### Results for point defects in crystals that contain selenium: maximum atomic spin moment and density of states near the Fermi level

Calculations with PBE+D3(BJ) in GPAW 26.7.0 give the maximum atomic spin moment and density of states near the Fermi level for each of the 13 point defects in crystals that contain selenium in the table.

| crystal | crystal structure | defect | max. spin moment of an atom (μB) | DOS within 0.4 eV of the Fermi level (states/eV per atom) |
|---|---|---|---|---|
| Sc2CuSeS3 | P-6m2 | As-doped, cell of 28 atoms | 0.200 | 0.40 |
| VMoSeS3 | P3m1 | Bi-doped, cell of 24 atoms | 0.000 | 0.36 |
| HfTiSe4 | P-3m1 | V-doped, cell of 24 atoms | 1.213 | 0.32 |
| Nb3VTe4Se4 | P3m1 | 8.33% I | 0.795 | 0.67 |
| VSe2 | CdI2 type | As-doped, cell of 27 atoms | 0.589 | 0.65 |
| VWSe4 | P-6m2 | V-on-W antisite, cell of 24 atoms | 0.826 | 0.41 |
| TaVW2Se8 | Pmm2 | W vacancy (site 1 of 2), cell of 23 atoms | 0.915 | 0.62 |
| GeSeS | P3m1 | S vacancy (site 2 of 2), cell of 23 atoms | 0.000 | 0.22 |
| TaWSe2S2 | P3m1 | V-doped, cell of 24 atoms | 0.977 | 0.32 |
| ScVTe2Se2 | P-6m2 | Sb-doped, cell of 24 atoms | 0.925 | 0.68 |
| VWSe2S2 | P-6m2 | As-doped, cell of 24 atoms | 0.754 | 0.37 |
| VSbSe4 | P-6m2 | 6.25% Cl | 0.957 | 0.53 |
| VMoSe2S2 | P3m1 | H interstitial, cell of 25 atoms | 0.657 | 0.23 |

The 6 crystals that contain sulfur have a mean maximum atomic spin moment of 0.431 μB. For the others, the mean is 0.889 μB. In this table, the density of states near the Fermi level and the maximum atomic spin moment show no clear relation to each other.